Computed minimum direct gap and volume per atom in crystals that contain zirconium

For this exercise I calculated the minimum direct gap and volume per atom of 12 crystals that contain zirconium with PBE, running VASP, and collected the results in the table below. The formula alone fixes the mean atomic mass, so this column does not depend on the calculations.

<table>
<tr><th>crystal</th><th>structure</th><th>minimum direct gap (eV)</th><th>volume per atom (Å³)</th><th>mean atomic mass (u)</th></tr>
<tr><td>Zr2PdPtSiGe</td><td>Pmm2</td><td>0.9</td><td>19.4</td><td>97.4</td></tr>
<tr><td>BaNaZrBiO6</td><td>P4/nmm</td><td>1.3</td><td>14.9</td><td>55.7</td></tr>
<tr><td>ZrHfO4</td><td>P2_1/m</td><td>4.3</td><td>11.4</td><td>55.6</td></tr>
<tr><td>Zr2HfTiS8</td><td>I-42m</td><td>0.7</td><td>20.5</td><td>55.4</td></tr>
<tr><td>CaZr2SnS6</td><td>P4/mmm</td><td>0.7</td><td>24.7</td><td>53.4</td></tr>
<tr><td>ZrHfSiGeS8</td><td>I-4</td><td>0.7</td><td>19.3</td><td>52.2</td></tr>
<tr><td>ZrS2</td><td>P4_2/nmc</td><td>0.9</td><td>20.8</td><td>51.8</td></tr>
<tr><td>NaLuZr2O6</td><td>Fm-3m</td><td>2.2</td><td>13.9</td><td>47.6</td></tr>
<tr><td>SrZrO3</td><td>P4/mbm</td><td>3.4</td><td>14.2</td><td>45.4</td></tr>
<tr><td>ZrHfGe2O8</td><td>Cmm2</td><td>2.3</td><td>11.3</td><td>45.2</td></tr>
<tr><td>ZrTiS4</td><td>P2_1</td><td>0.7</td><td>19.4</td><td>44.6</td></tr>
<tr><td>ZrSi3O8</td><td>C222</td><td>4.5</td><td>10.2</td><td>25.3</td></tr>
</table>

Crystals with a larger minimum direct gap mostly have a smaller volume per atom. There are exceptions, such as ZrS2 and ZrHfSiGeS8: ZrS2 has the larger minimum direct gap (0.9 eV against 0.7 eV), yet its volume per atom is larger (20.8 Å³ against 19.3 Å³). Of all entries, CaZr2SnS6 has the largest volume per atom, at 24.7 Å³, and ZrSi3O8 the smallest, at 10.2 Å³.